# Shear moduli across a set of crystals that contain selenium

In the following table, 9 crystals that contain selenium are compared by their shear moduli. These values come from calculations with PBEsol+D3 in GPAW. It should be said that the mean atomic mass is taken from the formula and not from the calculations.

| crystal | structure | shear modulus (GPa) | mean atomic mass (u) |
|---|---|---|---|
| BeSe | rock salt | 77.8 | 44.0 |
| BeSe | zinc blende | 53.4 | 44.0 |
| BeSe | wurtzite | 53.0 | 44.0 |
| BeSe | NiAs type | 33.3 | 44.0 |
| Ba4SeS3 | Pm-3m | 25.4 | 90.6 |
| Zn3Te2Se | I-4m2 | 25.3 | 88.4 |
| GeSeS | P3m1 | 22.0 | 61.2 |
| Mg3ZnSe4 | P-43m | 16.8 | 56.8 |
| Cd3Te2Se | I-4m2 | 13.9 | 111.9 |

Crystals with a higher shear modulus mostly have a lower mean atomic mass, although this is a tendency and not a strict rule. Ba4SeS3 and Mg3ZnSe4 go against this tendency. Ba4SeS3 has the higher shear modulus of the two (25.4 GPa against 16.8 GPa), but its mean atomic mass (90.6 u) is higher than that of Mg3ZnSe4 (56.8 u). If the table is split, the 4 crystals that contain beryllium give a mean shear modulus of 54.4 GPa, and the remaining crystals give 20.7 GPa. Looking at the shear modulus, the two ends of the range are BeSe (rock salt) with 77.8 GPa and Cd3Te2Se with 13.9 GPa.